optB88-vdW calculations in VASP gave the density of states near the Fermi level and volume per atom listed here for 11 crystals that contain tungsten.

| crystal | DOS within 0.2 eV of the Fermi level (states/eV per atom) | volume per atom (Å³) |
|---|---|---|
| TiTaW2 (Heusler) | 1.205 | 16.51 |
| TaW2Mo (Pmmm) | 0.425 | 16.47 |
| AlWMo (I4mm) | 0.786 | 15.72 |
| HfW2Si3Ge3 (I4mm) | 0.264 | 15.55 |
| CoW2Si3Ge3 (I4mm) | 0.261 | 14.29 |
| NiW (Pmma) | 0.780 | 13.35 |
| WC (P6_3mc) | 0.448 | 12.85 |
| WMoN (I4_1md) | 0.644 | 12.21 |
| TaCo6W (P-6m2) | 1.020 | 11.67 |
| Co3W (Cu3Au type) | 0.705 | 11.56 |
| WSi2C3 (P3m1) | 0.276 | 11.37 |

The density of states near the Fermi level ranged from 0.261 states/eV per atom for CoW2Si3Ge3 to 1.205 states/eV per atom for TiTaW2. In this set, density of states near the Fermi level and volume per atom appeared unrelated.